Here are 8 nitrogen-doped crystals. For each one we give the density of states near the Fermi level, change in volume per atom and substitution energy, calculated with PBE in VASP 6.6.1.

```
crystal    crystal structure                                                              defect  DOS within 0.4 eV of the Fermi level (states/eV per atom)  change in volume (%)  substitution energy (eV)
SiC                     Pmm2  N-doped, +2.4% biaxial strain in the (010) plane, cell of 32 atoms                                                       0.18                   0.5                     1.797
Si3GeSnC3               P3m1                                           N-doped, cell of 32 atoms                                                       0.18                   0.3                     0.176
Ta4C3                    R3m                                           N-doped, cell of 28 atoms                                                       0.30                  -0.3                    -0.621
TiTa2C3                P-3m1                                           N-doped, cell of 24 atoms                                                       0.34                  -0.4                    -1.144
MoB2                P6_3/mmc                                           N-doped, cell of 48 atoms                                                       0.35                  -0.1                     4.326
Ir3WO8                  Cmmm                                           N-doped, cell of 24 atoms                                                       0.40                   0.0                     1.528
WSiC2                 P6_3mc                                           N-doped, cell of 32 atoms                                                       0.42                  -0.6                    -1.328
NbSiC2                P6_3mc                                           N-doped, cell of 32 atoms                                                       0.45                  -0.6                    -0.931
```

Crystals with a larger change in volume per atom tend to have a higher substitution energy as well. Compare N-doped Si3GeSnC3 with N-doped MoB2. The change in volume per atom is 0.3 % for N-doped Si3GeSnC3 and -0.1 % for N-doped MoB2. By the tendency, you would expect the opposite of what we find: the substitution energy of N-doped Si3GeSnC3 is lower, 0.176 eV against 4.326 eV.

A note on the defects: they carry no charge, and their energies assume atoms are exchanged with the pure elements.